Consider the following 13 crystals of space group P-6m2. Their minimum optical phonon frequency, volume per atom and maximum zone-centre phonon frequency without LO shift were calculated using the unnamed plane-wave code at the r2SCAN level, and the results are given in the table.

```
crystal,min. optical phonon at Γ (cm⁻¹),volume per atom (Å³),"max. phonon at Γ, no LO shift (cm⁻¹)"
HfGeN2,-304,12.57,588.57
ZrNb2RuN4,-293,10.84,639.52
KCdCO3F,-216,13.92,1469.82
HfNbMoC,-51,15.50,609.91
TlAgTe,28,30.98,143.03
Cu3Ag3Sn2,53,16.57,185.50
Cu2AgSn,81,17.74,259.86
VRuGe,82,13.96,292.42
BaAlGa,87,30.00,259.54
Ta2Nb3N5,92,10.83,627.68
TaNb3N4,111,10.64,673.56
ZrTaN2,137,11.23,657.55
TiVC2,324,11.20,740.84
```

Looking down the volume per atom column, the values run from 10.64 Å³ for TaNb3N4 up to 30.98 Å³ for TlAgTe. The maximum zone-centre phonon frequency without LO shift and the volume per atom broadly move in opposite directions: the crystals with a higher maximum zone-centre phonon frequency without LO shift are, for the most part, those with a smaller volume per atom. Compare KCdCO3F with Ta2Nb3N5: KCdCO3F has the higher maximum zone-centre phonon frequency without LO shift, 1469.82 cm⁻¹ as against 627.68 cm⁻¹, and yet its volume per atom (13.92 Å³) is larger than that of Ta2Nb3N5 (10.83 Å³). The maximum zone-centre phonon frequency without LO shift hardly distinguishes Cu2AgSn (259.86 cm⁻¹) from BaAlGa (259.54 cm⁻¹), yet their volumes per atom differ markedly, at 17.74 Å³ and 30.00 Å³. Splitting the table, the mean volume per atom is 21.76 Å³ for the 3 crystals that contain silver and 14.07 Å³ for the remaining ones. Where a phonon frequency is listed as negative, it is in fact imaginary. Such a mode indicates that this form of the structure is unstable.